# Crystals of space group F-43m that contain sulfur: formation energy, mean nearest-neighbour distance and band gap

For 16 crystals of space group F-43m that contain sulfur, formation energy, mean nearest-neighbour distance and band gap were calculated with r2SCAN, using VASP. The atomic mass column is taken from the chemical formula alone.

```
crystal,formation energy (eV/atom),mean nearest-neighbour distance (Å),mean atomic mass (u),band gap (eV)
BeSO4,-1.96,1.4769,17.5,6.8
MgSc4CdS8,-1.95,2.5157,40.9,1.6
Mg2SeS,-1.55,2.4861,39.9,3.5
ZnSO4,-1.52,1.5342,26.9,5.3
Al5CuS8,-1.19,2.3027,32.5,1.8
V4GaS8,-1.14,2.2909,40.8,0.0
Al5AuS8,-1.09,2.3413,42.0,1.7
CsLiMoS4,-0.97,2.5049,52.0,1.8
HgSO4,-0.96,1.5851,49.4,2.3
CdZnS2,-0.85,2.4019,60.5,1.9
ZnIn4CdS8,-0.81,2.5044,63.8,1.7
CsInMoS4,-0.58,2.6581,67.4,1.0
Co4NiCuS8,-0.54,2.2081,43.9,0.0
Be4TeS7,-0.52,2.1237,32.3,0.0
CsHgMoS4,-0.45,2.6016,79.7,0.0
Ag8S,0.25,2.6547,99.4,0.0
```

- A similar formation energy need not mean a similar band gap. BeSO4 has −1.96 eV/atom and 6.8 eV, MgSc4CdS8 has −1.95 eV/atom and 1.6 eV.
- Where the formation energy is higher, the band gap is usually smaller.
- HgSO4 does not fit this trend. Its formation energy is higher than that of MgSc4CdS8 (−0.96 eV/atom against −1.95 eV/atom), yet its band gap is larger (2.3 eV against 1.6 eV).
- A further exception: ZnIn4CdS8 has a higher formation energy than V4GaS8, −0.81 eV/atom against −1.14 eV/atom, but its band gap is larger, 1.7 eV against 0.0 eV.
- 3 crystals here contain oxygen. Their band gap averages 4.8 eV, against 1.2 eV for the others.